A table of films with (110) faces with their work function and density of states near the Fermi level

The table lists 9 films with (110) faces with their work function and density of states near the Fermi level, calculated with r2SCAN+SOC in the unnamed plane-wave code. The geometries come from an earlier relaxation with PBE.

| crystal | crystal structure | film | work function (eV) | DOS within 0.2 eV of the Fermi level (states/eV per atom) |
|---|---|---|---|---|
| HfPdBi(110) | I4mm | 9.6 Å | 3.965 | 0.60 |
| Al2CuIr(110) | Cmme | 8.7 Å | 4.784 | 0.36 |
| Ag5Te2Se3(110) | – | 10 Å, Te at the surface | 5.548 | 0.83 |
| Mo(110) | bcc | 8.9 Å | 4.652 | 0.87 |
| Ti2Al3Ru5(110) | – | 11 Å, Ti at the surface | 4.787 | 0.68 |
| TiRe2Mo(110) | Heusler | 11.0 Å | 4.768 | 0.79 |
| Na2CdPb(110) | F-43m | 8.0 Å | 3.077 | 0.35 |
| AgSe(110) | – | 10 Å, Se at the surface | 6.028 | 0.91 |
| HfTiSi2Ge2(110) | F222 | 4.4 Å | 4.457 | 0.50 |

A higher density of states near the Fermi level tends to go with a larger work function in this table. The tendency does not hold for Mo(110) and Ti2Al3Ru5(110). Although Mo(110) has the higher density of states near the Fermi level, 0.87 states/eV per atom compared with 0.68 states/eV per atom, its work function of 4.652 eV is smaller than the 4.787 eV of Ti2Al3Ru5(110). The work function ranges from 3.077 eV for Na2CdPb(110) to 6.028 eV for AgSe(110).